**Elastic constant C11, bulk modulus and effective electron mass of crystals that contain oxygen**

The table lists elastic constant C11, bulk modulus and effective electron mass for 8 crystals that contain oxygen, all calculated with LDA in VASP.

| crystal | structure | C11 (GPa) | bulk modulus (GPa) | electron mass (mₑ) |
|---|---|---|---|---|
| BaTiO3 | cubic perovskite | 349 | 195 | 0.55 |
| ScZnAlO4 | R3m | 305 | 201 | 0.42 |
| Ca2ZnO3 | P-3m1 | 235 | 150 | 0.39 |
| KTaO3 | cubic perovskite | 491 | 218 | 0.37 |
| SnSiO4 | I-4m2 | 313 | 199 | 0.32 |
| ScGaIn2O6 | R3 | 328 | 195 | 0.29 |
| AlInO3 | R32 | 379 | 216 | 0.28 |
| BaSn2PbO6 | P4/mmm | 308 | 171 | 0.24 |

Comparing the effective electron mass with the elastic constant C11 row by row gives no clear pattern. At the top of the range, BaTiO3 reaches an effective electron mass of 0.55 mₑ. At the bottom stands BaSn2PbO6 with 0.24 mₑ.